## Crystals that contain yttrium: calculated band gap, formation energy, mean nearest-neighbour distance and density

For 12 crystals that contain yttrium, the band gap, formation energy, mean nearest-neighbour distance and density given in the table were obtained from PBE+D3(BJ) calculations performed with GPAW. It should be kept in mind that calculations of this kind leave open whether every one of these crystals can be made, as some exist only on paper.

| crystal | band gap (eV) | formation energy (eV/atom) | mean nearest-neighbour distance (Å) | density (g/cm³) |
|---|---|---|---|---|
| YIO (P4/nmm) | 3.4 | -2.9720 | 2.61 | 5.54 |
| YTaBr7Cl (P1) | 1.5 | -1.5413 | 2.54 | 4.48 |
| YTaBr8 (P2) | 1.4 | -1.5057 | 2.55 | 4.64 |
| YTaBr4Cl4 (P2) | 1.3 | -1.6484 | 2.47 | 4.00 |
| YBiSe2S (R3m) | 1.2 | -1.2329 | 2.78 | 6.04 |
| YBi2SbS6 (Cm) | 1.0 | -0.8815 | 2.67 | 5.48 |
| YCl (R-3m) | 0.0 | -1.5853 | 2.75 | 3.80 |
| YSbTe4 (P-6m2) | 0.0 | -0.4198 | 3.05 | 6.29 |
| YNbSe4 (P2/m) | 0.0 | -1.1158 | 2.62 | 5.71 |
| YScCl2 (P2/m) | 0.0 | -1.5470 | 2.59 | 3.43 |
| YMoSe3 (P3m1) | 0.0 | -0.7856 | 2.55 | 5.47 |
| YTe3 (Cmcm) | 0.0 | -0.9833 | 3.09 | 6.80 |

Across the table, the mean nearest-neighbour distance generally follows the density: where the density is higher, the mean nearest-neighbour distance is usually larger too. For YMoSe3 and YCl the tendency does not hold. With 5.47 g/cm³, the density of YMoSe3 is higher than the 3.80 g/cm³ of YCl, yet its mean nearest-neighbour distance, 2.55 Å, is smaller than 2.75 Å. An additional exception appears for YTaBr7Cl and YScCl2, where the higher density belongs to YTaBr7Cl (4.48 g/cm³, as opposed to 3.43 g/cm³) even though the mean nearest-neighbour distance of YTaBr7Cl is smaller (2.54 Å compared with 2.59 Å).